Silicon interstitials: maximum shift of a host atom and gap between filled and empty levels

The table below lists the maximum shift of a host atom and gap between filled and empty levels of 6 silicon interstitials, and every value in it was calculated with PBE in the unnamed code.

```
crystal    crystal structure                             defect  max. shift of a host atom (Å)  gap between filled and empty levels (eV)
ScInSi2O7                 C2  Si interstitial, cell of 34 atoms                          0.656                                      1.90
Si10GeC                   Cm  Si interstitial, cell of 49 atoms                          1.081                                      0.29
Si5GeSn2                  Cm  Si interstitial, cell of 33 atoms                          1.923                                      0.08
Si7SnC8                   Pm  Si interstitial, cell of 33 atoms                          0.653                                      0.00
SiC                   P6_3mc  Si interstitial, cell of 33 atoms                          0.199                                      0.00
Si4Ge5Sn               I-4m2  Si interstitial, cell of 31 atoms                          0.153                                      0.00
```

The Si interstitial in ScInSi2O7 and the Si interstitial in Si7SnC8 are close in maximum shift of a host atom, at 0.656 Å and 0.653 Å, but they differ clearly in gap between filled and empty levels, which is 1.90 eV for the Si interstitial in ScInSi2O7 and 0.00 eV for the Si interstitial in Si7SnC8. The maximum shift of a host atom and the gap between filled and empty levels generally go up together here: where the maximum shift of a host atom is larger, the gap between filled and empty levels is usually larger too.

The comparison of the Si interstitial in Si5GeSn2 with the Si interstitial in ScInSi2O7 goes against the trend. Although the Si interstitial in Si5GeSn2 has the larger maximum shift of a host atom of the two, 1.923 Å rather than 0.656 Å, its gap between filled and empty levels is smaller: 0.08 eV against 1.90 eV. If we separate the crystals that contain tin from the others, we find a mean gap between filled and empty levels of 0.03 eV for these 3 and 0.73 eV for the remaining ones.